Results for films with (100) faces: ionisation energy, minimum direct gap and electron affinity

For 11 films with (100) faces, the ionisation energy, minimum direct gap and electron affinity were computed at the PBE+D3(BJ) level in GPAW and are listed here. Structure relaxation had been done in advance, with PBE.

<table>
<tr><th>crystal</th><th>crystal structure</th><th>film</th><th>ionisation energy (eV)</th><th>minimum direct gap (eV)</th><th>electron affinity (eV)</th></tr>
<tr><td>Al2O3(100)</td><td>C2/m</td><td>17.4 Å</td><td>6.830</td><td>4.49</td><td>2.546</td></tr>
<tr><td>MgH2(100)</td><td>rutile</td><td>13.5 Å</td><td>6.012</td><td>3.65</td><td>2.677</td></tr>
<tr><td>BAsO4(100)</td><td>I-4</td><td>6.9 Å</td><td>7.037</td><td>3.34</td><td>3.697</td></tr>
<tr><td>LiBeP(100)</td><td>P4/nmm</td><td>7.2 Å</td><td>4.326</td><td>1.93</td><td>2.757</td></tr>
<tr><td>Ga3In2P5(100)</td><td>Imm2</td><td>4.0 Å</td><td>5.586</td><td>1.88</td><td>3.710</td></tr>
<tr><td>Ga2SbP(100)</td><td>Pmn2_1</td><td>4.1 Å</td><td>5.368</td><td>1.64</td><td>3.724</td></tr>
<tr><td>BiSbSe3(100)</td><td>Pnma</td><td>17.4 Å</td><td>5.115</td><td>1.10</td><td>4.163</td></tr>
<tr><td>GaIn2P3(100)</td><td>I-4m2</td><td>6.1 Å</td><td>5.203</td><td>0.94</td><td>4.655</td></tr>
<tr><td>In3Sb2P(100)</td><td>I-4m2</td><td>9.1 Å</td><td>4.481</td><td>0.53</td><td>3.955</td></tr>
<tr><td>AlGa2Sb2As(100)</td><td>Imm2</td><td>8.6 Å</td><td>4.692</td><td>0.52</td><td>4.172</td></tr>
<tr><td>Li2AgSb(100)</td><td>Cmcm</td><td>4.0 Å</td><td>2.814</td><td>0.27</td><td>2.628</td></tr>
</table>

As a tendency, a larger minimum direct gap went with a higher ionisation energy in this table. Comparing LiBeP(100) with GaIn2P3(100) gave an exception. LiBeP(100) had a larger minimum direct gap, 1.93 eV against 0.94 eV, and still an ionisation energy that was lower, 4.326 eV against 5.203 eV. At the top of the range for minimum direct gap was Al2O3(100) with 4.49 eV. At the bottom was Li2AgSb(100) with 0.27 eV. The mean minimum direct gap was 0.81 eV among the 5 crystals that contain antimony and 2.71 eV among the rest.